Table of elastic constant C44 and Young's modulus for crystals that contain gold

The table lists the elastic constant C44 and Young's modulus of 9 crystals that contain gold, calculated with SevenNet-0 in SevenNet.

| crystal | structure | C44 (GPa) | Young's modulus (GPa) |
|---|---|---|---|
| In2NiAuPd2 | P3m1 | 6.94 | 33.7 |
| GaAuTeSe | R3m | 5.44 | 24.6 |
| InNiAu2 | I-4m2 | 2.38 | 9.8 |
| AlInAu | half-Heusler | 8.36 | 26.5 |
| Na3AuO | Pm-3m | 18.02 | 49.5 |
| Cu5Au3Sb8 | P-3m1 | 11.48 | 34.1 |
| InNi2AuBi | P3m1 | 16.77 | 49.4 |
| Sr2GaAuO4 | P4/mmm | 32.59 | 120.7 |
| AlAuPd6 | P4/mmm | 53.25 | 89.0 |

Crystals with a higher elastic constant C44 mostly have a higher Young's modulus as well. Compare AlInAu with In2NiAuPd2: elastic constant C44 8.36 GPa against 6.94 GPa, Young's modulus 26.5 GPa against 33.7 GPa. The elastic constant C44 of AlInAu is higher, and still its Young's modulus is lower.